Calculations with WC+U in FLEUR gave net spin moments per atom for 9 crystals of three elements. The table collects the results. The crystal structures had been relaxed beforehand with PBE. The mean atomic mass is taken from the formula, not from the calculations.

```
crystal,structure,mean atomic mass (u),net moment per atom (μB)
YCrO3,R-3c,37.78,0.0
NaCoO2,Pmmn,28.48,0.9
MgNiO2,C2/m,28.75,0.5
Na2MnCl4,Pbam,34.67,0.7
NaNiO2,C2/m,28.42,0.2
NaFeO2,C2/m,27.71,0.0
Na2NiCl4,Pbam,35.21,0.3
CaMn2O4,Fddd,30.56,0.0
Mn2CdO4,Fddd,40.90,0.0
```

The crystals NaCoO2 and MgNiO2 have nearly the same mean atomic mass, 28.48 u and 28.75 u. Their net spin moment per atom differs clearly, with 0.9 μB for NaCoO2 and 0.5 μB for MgNiO2. In this table the mean atomic mass and the net spin moment per atom show no clear relation. Split the table by whether the crystals contain sodium. The 5 that do have a mean net spin moment per atom of 0.4 μB. The others have a mean of 0.1 μB.